The following table gives the effective electron mass, effective hole mass and band gap for 15 crystals that contain sulfur. These values come from mBJ calculations carried out in VASP. Prior to these calculations, the structures were relaxed with r2SCAN. No calculation enters the mean atomic mass, which is fixed by the chemical formula.

| crystal | structure | electron mass (mₑ) | mean atomic mass (u) | hole mass (mₑ) | band gap (eV) |
|---|---|---|---|---|---|
| Zn2HgSe2S | Imm2 | 0.177 | 87 | 0.4 | 1.61 |
| SrCa2S3 | P-3m1 | 0.499 | 44 | 0.7 | 3.48 |
| In2TeS4 | I4/m | 0.397 | 69 | 2.8 | 2.16 |
| AgSbS2 | C2/c | 0.752 | 73 | 1.4 | 1.74 |
| Zn3CdTeSeS2 | Cm | 0.242 | 72 | 0.4 | 1.75 |
| Zn2Cd2TeSeS2 | Pm | 0.223 | 78 | 0.5 | 1.46 |
| MgZrS3 | Cm | 0.785 | 42 | 1.5 | 0.87 |
| Mg4CdS5 | R3m | 0.386 | 37 | 0.8 | 3.64 |
| InTl3S4 | I422 | 0.361 | 107 | 0.7 | 0.65 |
| MgS | P6_3mc | 0.341 | 28 | 1.0 | 5.06 |
| Zn7SeS6 | Imm2 | 0.252 | 52 | 0.6 | 3.34 |
| MgSnS3 | Cm | 1.223 | 48 | 1.3 | 1.47 |
| Zn2Pb3Se2S3 | Cm | 0.553 | 101 | 1.0 | 1.85 |
| Zn3HgSeS3 | R3m | 0.225 | 71 | 0.5 | 2.24 |
| Hf2Sn2SeS7 | Cm | 0.284 | 75 | 0.9 | 1.00 |

The effective electron mass spans from 0.177 mₑ for Zn2HgSe2S to 1.223 mₑ for MgSnS3. Crystals with a larger effective hole mass tend to have a larger effective electron mass as well. The trend does not hold for MgS and SrCa2S3. Although the effective hole mass of MgS is larger (1.0 mₑ compared with 0.7 mₑ), its effective electron mass is smaller, at 0.341 mₑ against 0.499 mₑ. Separating the 4 crystals that contain magnesium from the rest gives a mean effective electron mass of 0.684 mₑ for this group and 0.360 mₑ for the remainder. Whether each of these crystals can be synthesised is not established by such calculations. Some of them exist only on paper.